## Computed minimum optical phonon frequency and band gap in crystals that contain barium

For this exercise I calculated the minimum optical phonon frequency and band gap of 13 crystals that contain barium with r2SCAN, running VASP, and collected the results in the table below.

| crystal | structure | min. optical phonon at Γ (cm⁻¹) | band gap (eV) |
|---|---|---|---|
| BaSiSO6 | F-43m | -384 | 0.0 |
| BaGa2H2 | P-3m1 | 97 | 0.0 |
| BaSn2 | CdI2 type | 86 | 0.0 |
| K3Ba | Fm-3m | 57 | 0.0 |
| BaGa2 | P6/mmm | 78 | 0.0 |
| Ba3P | P6_3/mcm | 43 | 0.0 |
| BaGe2 | CdI2 type | 101 | 0.0 |
| BaZrN2 | R-3m | -98 | 0.0 |
| BaSi2 | P4_132 | 59 | 0.2 |
| BaTe2 | I4/mcm | 16 | 0.7 |
| BaTiO3 | Amm2 | -74 | 2.5 |
| BaI2 | Pnma | 24 | 3.8 |
| BaIBr | half-Heusler | 79 | 4.6 |

Of all entries, BaGe2 has the highest minimum optical phonon frequency, at 101 cm⁻¹, and BaSiSO6 the lowest, at -384 cm⁻¹. Band gap does not follow minimum optical phonon frequency here in any way I can make out. The minimum optical phonon frequency of BaGa2 (78 cm⁻¹) is close to that of BaIBr (79 cm⁻¹). Their band gaps, 0.0 eV and 4.6 eV, differ clearly. In the table of phonon frequencies, a negative entry stands for an imaginary frequency. When I see one, I take it to mean that the structure is not stable in this form.